Computed band gap and effective hole mass of selected crystals that contain lanthanum

Below are the band gap and effective hole mass of 13 crystals that contain lanthanum. They were calculated, not measured. The method was PBE, and the program was CP2K 2026.2.

| crystal | structure | band gap (eV) | hole mass (mₑ) |
|---|---|---|---|
| LaSc2S4Br | P4/mmm | 0.610 | 0.57 |
| La2ScFeO6 | R-3 | 0.746 | 1.14 |
| LaAlSe3 | R3c | 2.056 | 0.84 |
| La2YAlO6 | P3m1 | 2.631 | 4.69 |
| LaLuAl2O6 | P-3m1 | 3.189 | 1.72 |
| LaYAl2O6 | P-3m1 | 3.414 | 1.58 |
| NaLaZr2O6 | Cm | 3.437 | 1.50 |
| KLaZr2O6 | I-42m | 3.512 | 1.34 |
| KLaZrHfO6 | I-4 | 3.683 | 1.33 |
| LaLuSc2O6 | R32 | 3.776 | 0.82 |
| LaLuTa2O8 | P-1 | 4.044 | 2.15 |
| La2LuAlO6 | R3 | 4.053 | 1.69 |
| La2LuYO6 | P2_1/c | 4.679 | 1.08 |

No clear tendency links the effective hole mass to the band gap here. No crystal in the table exceeds the band gap of La2LuYO6, which is 4.679 eV. None falls below that of LaSc2S4Br, which is 0.610 eV. Band gaps calculated with PBE are usually smaller than measured ones.